# Table of minimum direct gap, electron affinity and ionisation energy for films with (100) faces

The table below lists the minimum direct gap, electron affinity and ionisation energy of 8 films with (100) faces, which I calculated with LDA in SIESTA. The crystal structures had been relaxed with PBEsol before these calculations.

| crystal | crystal structure | film | minimum direct gap (eV) | electron affinity (eV) | ionisation energy (eV) |
|---|---|---|---|---|---|
| Ga2SeS(100) | Pmn2_1 | 5.6 Å | 0.322 | 5.236 | 5.5 |
| Cd3Hg2Se5(100) | I-4m2 | 6.5 Å | 1.197 | 4.494 | 5.7 |
| SiGe3(100) | P-4m2 | 5.9 Å, H-capped | 1.455 | 3.234 | 4.7 |
| AlGa4As3P2(100) | I-4m2 | 3.9 Å | 1.658 | 3.870 | 5.5 |
| GeO2(100) | rutile | 13.3 Å | 1.724 | 6.705 | 8.4 |
| GaInO3(100) | C2/m | 6.3 Å | 1.915 | 5.178 | 7.1 |
| TaNO(100) | C2/m | 18.7 Å | 2.158 | 4.896 | 7.0 |
| MgCdF4(100) | Cmmm | 10.4 Å | 3.012 | 5.280 | 8.3 |

In general, the ionisation energy is higher where the minimum direct gap is larger, though not in every case. For TaNO(100) and GeO2(100), the trend is reversed: TaNO(100) has the larger minimum direct gap of the two (2.158 eV and 1.724 eV), but the ionisation energy of TaNO(100) (7.0 eV) is lower than that of GeO2(100) (8.4 eV). Of the crystals in the table, MgCdF4(100) has the largest minimum direct gap (3.012 eV) and Ga2SeS(100) the smallest (0.322 eV).